## Phonon-limited resistivity at 300 K and shear modulus calculated for crystals that contain niobium

For 12 crystals that contain niobium, the phonon-limited resistivity at 300 K and shear modulus were calculated with PBEsol, using the unnamed code. The results are given in the table below.

```
crystal	structure	resistivity from phonons at 300 K (μΩ cm)	shear modulus (GPa)
TiTaNbC3	Imm2	16	219.3
Nb3MoN4	Pmm2	22	198.4
ZrNb3N4	P-6m2	23	197.7
TaNbCN	P-6m2	26	190.6
HfTi2NbN4	P-6m2	34	161.8
TiNbMoC2	R3m	20	138.4
NbW3	P4/mmm	4	128.2
Ta2NbVC2	P3m1	30	122.7
NbAl2Ru3	P-3m1	17	115.3
TiNbSi4	Amm2	30	101.9
Nb3AlRu2	P4/mmm	42	74.2
TaNb7	I4/mmm	19	35.1
```

No consistent pattern links the phonon-limited resistivity at 300 K to the shear modulus here.